In the following table you will find 12 crystals of space group Pm together with their bulk modulus, shear modulus, mean nearest-neighbour distance and minimum optical phonon frequency. All of these numbers were calculated with SevenNet-0 in SevenNet.

```
crystal      bulk modulus (GPa)  shear modulus (GPa)  mean nearest-neighbour distance (Å)  min. optical phonon at Γ (cm⁻¹)
HfSi2GeO8                 247.4                129.8                               1.8480                           111.40
GdY3Al4O12                184.4                 97.4                               1.9943                           103.66
La2LuYO6                   81.8                 35.5                               2.2575                            38.62
HfCo2PtSi4                159.4                 43.0                               2.3775                            64.04
Ni2AuPtSi4                134.9                 23.1                               2.3917                            44.03
CoPt3Si3Ge                163.6                 32.5                               2.3939                            43.40
NiIr3Si4                  169.7                 43.4                               2.4022                            70.45
Pd2Pt2Si3Ge               137.4                 22.5                               2.4650                            40.78
Al3CoNi3Pt                169.7                 51.8                               2.4701                            72.33
SiGeSn2                    47.6                 14.7                               2.5455                            38.54
Ta2W2Si5Ge3               168.7                 53.3                               2.6374                            63.24
ZrHf2Ta3Sb2               145.3                 42.2                               2.7666                            65.80
```

The highest minimum optical phonon frequency in the table belongs to HfSi2GeO8, at 111.40 cm⁻¹, and the lowest to SiGeSn2, at 38.54 cm⁻¹. A higher minimum optical phonon frequency usually goes with a higher bulk modulus here. ZrHf2Ta3Sb2 and CoPt3Si3Ge go against this: with 65.80 cm⁻¹ against 43.40 cm⁻¹, ZrHf2Ta3Sb2 has the higher minimum optical phonon frequency, while its bulk modulus (145.3 GPa) is lower than that of CoPt3Si3Ge (163.6 GPa). The 3 crystals that contain oxygen have a mean minimum optical phonon frequency of 84.56 cm⁻¹, the others one of 55.85 cm⁻¹.